Calculated volume per atom, density and minimum direct gap for crystals of three elements

This log entry collects the volume per atom, density and minimum direct gap of 15 crystals of three elements, calculated at the optB88-vdW level in CP2K.

| crystal | structure | volume per atom (Å³) | density (g/cm³) | minimum direct gap (eV) |
|---|---|---|---|---|
| BPO4 | I-4 | 10.377 | 2.8 | 7.650 |
| Al4As3P | P-43m | 22.810 | 3.3 | 1.613 |
| KAgF4 | I4/mcm | 16.528 | 3.7 | 1.877 |
| Si2Ge3Sn | Imm2 | 24.473 | 4.4 | 0.190 |
| Si3GeO8 | C2/m | 8.432 | 4.7 | 3.483 |
| Sn3Se2S4 | P-3m1 | 24.839 | 4.8 | 0.590 |
| Sc4Te5Se | R-3m | 29.343 | 5.1 | 0.881 |
| Cs2PtBr6 | Fm-3m | 33.711 | 5.1 | 1.032 |
| ZnGeO3 | R-3 | 10.353 | 6.0 | 2.215 |
| Hf2SeS3 | P3m1 | 23.320 | 6.3 | 1.383 |
| HfBrN | Pmmn | 21.103 | 7.1 | 2.299 |
| HfSn3O6 | P4/mmm | 14.078 | 7.4 | 1.919 |
| WMoTe4 | P-3m1 | 27.244 | 8.0 | 0.774 |
| YTaO4 | P-4m2 | 11.463 | 8.1 | 2.849 |
| W2Te3Se | P3m1 | 25.638 | 9.0 | 0.694 |

- Crystals with a larger volume per atom tend to have a smaller minimum direct gap, though not in every case.
- An exception is Cs2PtBr6 against Si2Ge3Sn. Its volume per atom is larger (33.711 Å³ against 24.473 Å³), yet its minimum direct gap is larger (1.032 eV against 0.190 eV).
- BPO4 and ZnGeO3 have nearly the same volume per atom (10.377 Å³ and 10.353 Å³), but their minimum direct gap differs clearly: 7.650 eV against 2.215 eV.